Calculated longitudinal speed of sound, transverse speed of sound, minimum optical phonon frequency and elastic constant C12 of crystals of space group P-6m2

UPET 0.3.1 calculations at the PET-OMAD-S level gave the longitudinal speed of sound, transverse speed of sound, minimum optical phonon frequency and elastic constant C12 of 13 crystals of space group P-6m2 shown in the table.

```
crystal,longitudinal speed of sound (km/s),transverse speed of sound (km/s),min. optical phonon at Γ (cm⁻¹),C12 (GPa)
Ti3MoN4,9.2,5.569,254.3,121.61
ZrTiN2,8.0,4.621,200.3,146.50
WMo2C3,7.6,4.499,155.4,176.15
TaMo2CN2,7.3,4.202,132.1,198.34
ZrHfTiN3,6.9,3.937,63.6,153.28
ZrHf3N4,6.0,3.487,90.2,153.75
NiRu3,6.4,3.478,130.3,187.83
NiIr3,5.2,2.775,87.7,195.13
NiPtRu2,5.5,2.752,101.5,229.51
HfRuWC,5.1,2.637,38.2,144.67
SiSn,4.6,2.555,44.9,43.27
Cu2BiSb,3.6,1.817,79.3,65.69
InCuPd2,4.1,1.729,81.5,107.04
```

The transverse speed of sound is highest for Ti3MoN4 (5.569 km/s) and lowest for InCuPd2 (1.729 km/s). The transverse speed of sound and the longitudinal speed of sound tend to increase together: crystals with a higher transverse speed of sound mostly have a higher longitudinal speed of sound.

ZrHf3N4 has a higher transverse speed of sound than NiRu3 (3.487 km/s against 3.478 km/s), but its longitudinal speed of sound is lower (6.0 km/s against 6.4 km/s). Separating the 3 crystals that contain molybdenum from the others gives mean transverse speeds of sound of 4.757 km/s and 2.979 km/s, respectively.